With PBE in VASP, the elastic constant C12, Young's modulus, Debye temperature and Fermi velocity were calculated for 10 crystals that contain mercury. The results are listed in the table.

| crystal | C12 (GPa) | Young's modulus (GPa) | elastic Debye temperature (K) | mean Fermi velocity (×10⁵ m/s) |
|---|---|---|---|---|
| Hg2Sn (antifluorite) | 30.53 | 4.67 | 44.38 | 9.679 |
| AlInHg (half-Heusler) | 37.99 | 11.26 | 83.09 | 10.937 |
| AgHgO (half-Heusler) | 62.72 | 26.79 | 123.86 | 6.431 |
| BaHg (CsCl type) | 16.17 | 32.39 | 129.41 | 6.325 |
| NaLiHg (P-6m2) | 14.55 | 20.79 | 140.56 | 6.983 |
| HgTe (rock salt) | 33.07 | 43.74 | 143.23 | 7.575 |
| HgS (rock salt) | 60.84 | 43.74 | 160.38 | 5.171 |
| CaHg (CsCl type) | 27.09 | 50.77 | 182.18 | 7.556 |
| Ni2HgSi (P4/mmm) | 130.40 | 113.26 | 278.74 | 6.040 |
| TiCo2Hg (Heusler) | 151.93 | 129.48 | 290.10 | 2.780 |

The Fermi velocity ranges from 2.780 ×10⁵ m/s for TiCo2Hg to 10.937 ×10⁵ m/s for AlInHg. The Fermi velocity and the Young's modulus tend to move in opposite directions. A higher Fermi velocity is mostly found with a lower Young's modulus.

CaHg is an exception. Its Fermi velocity is higher than that of BaHg (7.556 ×10⁵ m/s against 6.325 ×10⁵ m/s). Yet its Young's modulus, 50.77 GPa, is higher than that of BaHg, 32.39 GPa. HgTe and AgHgO form a further exception. Fermi velocity: 7.575 ×10⁵ m/s for HgTe, 6.431 ×10⁵ m/s for AgHgO. So the higher Fermi velocity belongs to HgTe. Young's modulus: 43.74 GPa for HgTe, 26.79 GPa for AgHgO. Against the tendency, the Young's modulus of HgTe is higher.